Below are the band gap and effective electron mass for 6 crystals that contain arsenic. All values were calculated with LDA using ABINIT 10.8.3. The crystal structures were relaxed beforehand with PBEsol, a different method from the one used for these values.

| crystal | band gap (eV) | electron mass (mₑ) |
|---|---|---|
| GaAlAs2 (I-42d) | 1.0 | 0.063 |
| Al4SbAs3 (P3m1) | 0.5 | 0.129 |
| Ba2BiAsO6 (Fm-3m) | 1.5 | 0.300 |
| Al3AsP2 (P3m1) | 1.2 | 0.323 |
| K2TaAsO6 (Fm-3m) | 1.9 | 0.362 |
| K4ZnAsP (R3m) | 0.7 | 0.240 |

A larger band gap mostly goes with a larger effective electron mass in this table. The tendency does not hold for GaAlAs2 and Al4SbAs3: GaAlAs2 has the larger band gap, 1.0 eV against 0.5 eV, but a smaller effective electron mass, 0.063 mₑ against 0.129 mₑ. Of all the crystals listed, K2TaAsO6 has the largest effective electron mass (0.362 mₑ) and GaAlAs2 the smallest (0.063 mₑ). For the 3 crystals that contain aluminium, the effective electron mass averages 0.172 mₑ. The other crystals average 0.301 mₑ.